# Computed mean nearest-neighbour distance and surface energy of selected films with (110) faces

For 13 films with (110) faces, we calculated the mean nearest-neighbour distance and surface energy with PET-OMat-S, using UPET 0.3.1, and collect the results in the following table.

```
crystal       crystal structure    film  mean nearest-neighbour distance (Å)  surface energy (J/m²)
LiAg(110)             CsCl type   9.0 Å                                 2.72                    0.6
PbTe(110)             rock salt  18.6 Å                                 3.12                    0.2
HfC(110)              rock salt  11.5 Å                                 2.25                    3.4
MnCo2Ge(110)            Heusler   4.0 Å                                 2.44                    1.9
WMoSi4(110)                Cmme   7.8 Å                                 2.46                    2.4
Co(110)                     fcc   7.5 Å                                 2.39                    2.5
NiCu2(110)                 Immm  10.2 Å                                 2.49                    1.6
VAlCo2(110)             Heusler   4.0 Å                                 2.34                    2.1
MgNiBi(110)        half-Heusler  11.1 Å                                 2.63                    0.8
InAs(110)           zinc blende  15.1 Å                                 2.67                    0.4
ScCoTe(110)        half-Heusler   4.3 Å                                 2.35                    1.0
FeCo(110)             CsCl type  16.1 Å                                 2.43                    2.3
ZrN(110)              rock salt  11.4 Å                                 2.22                    2.3
```

- The highest surface energy in the table belongs to HfC(110), with 3.4 J/m², and the lowest surface energy to PbTe(110), with 0.2 J/m².
- In most cases, a larger mean nearest-neighbour distance goes together with a lower surface energy.
- WMoSi4(110) is an exception to this trend: its mean nearest-neighbour distance is larger than that of ScCoTe(110) (2.46 Å against 2.35 Å), yet its surface energy is higher (2.4 J/m² against 1.0 J/m²).